For this part of the report, 15 crystals that contain vanadium were calculated with PBEsol in VASP, and their maximum atomic spin moment and density are given in the table.

```
crystal              max. spin moment of an atom (μB)  density (g/cm³)
TaV2Co6Ni3 (R-3m)                                0.42             10.3
ZrHfVN3 (Imm2)                                   1.11              9.2
NbVTe4 (Cmmm)                                    0.58              6.9
HfTiVWO8 (P2)                                    1.84              6.7
Zr2VN (P6_3/mmc)                                 1.09              6.6
Ti2V3Ge3 (P6_3/mcm)                              0.74              6.6
Ti2VWSe8 (Cmm2)                                  0.67              6.3
YVO3 (Pnma)                                      1.77              5.7
ZrHfV2O8 (C222)                                  0.99              5.6
V3RuO8 (C2/m)                                    0.43              5.4
Ti3VO6 (R3)                                      1.58              4.8
Sr3VMnO8 (R3m)                                   1.58              4.6
TiVO4 (Pnc2)                                     0.94              4.6
VMoO5 (Amm2)                                     0.42              4.4
LiVCl4 (I4_1md)                                  1.85              2.8
```

At the top end, the density of TaV2Co6Ni3 was 10.3 g/cm³. At the bottom end was LiVCl4, with a density of 2.8 g/cm³. I looked for a link between density and maximum atomic spin moment but found none that was clear in these data. With a density of 6.7 g/cm³, HfTiVWO8 was almost level with Zr2VN, which had 6.6 g/cm³. The maximum atomic spin moment of the two, however, was 1.84 μB and 1.09 μB, a clear difference.